This table collects the effective electron mass and band gap of 14 crystals of three elements. The values come from PBEsol calculations carried out in CP2K 2026.2. The geometries come from an earlier relaxation with r2SCAN. The mean atomic mass follows directly from each formula and is not a calculated quantity.

```
crystal	electron mass (mₑ)	band gap (eV)	mean atomic mass (u)
Li7NbO6 (R3)	2.391	3.84	17.0
Ti2Si3C5 (P3m1)	0.675	1.16	24.0
TiGeO4 (P2_1/c)	1.208	1.39	30.7
InNO4 (P3_121)	0.313	1.50	32.1
SnCO4 (P321)	0.310	1.00	32.5
Sc4InN5 (Immm)	0.296	0.52	36.5
Rb3Cr2Cl9 (P6_3/mmc)	2.212	1.56	48.5
WTeO6 (P4mm)	0.303	0.64	50.9
CdSnO3 (C2/m)	0.180	0.68	55.8
ZrHf3O8 (Amm2)	0.887	4.47	62.9
Hf3SnO8 (Cmmm)	0.684	2.19	65.2
LaYSe3 (Pnma)	1.028	1.74	92.9
LaTeF (P6_3mc)	1.091	1.39	95.2
In4Te5O (Cm)	0.133	0.56	111.3
```

Crystals with a larger effective electron mass tend to have a larger band gap as well. Compare TiGeO4 and Hf3SnO8. The effective electron mass is larger for TiGeO4 (1.208 mₑ) than for Hf3SnO8 (0.684 mₑ), while the band gap is smaller for TiGeO4 (1.39 eV) than for Hf3SnO8 (2.19 eV). A further exception is Rb3Cr2Cl9, which has a larger effective electron mass than ZrHf3O8 (2.212 mₑ against 0.887 mₑ), yet its band gap is smaller: 1.56 eV against 4.47 eV. For the 3 entries that contain indium, the mean effective electron mass comes to 0.247 mₑ. For the rest it is 0.997 mₑ. Of all entries, Li7NbO6 has the largest effective electron mass, at 2.391 mₑ. In4Te5O has the smallest, at 0.133 mₑ.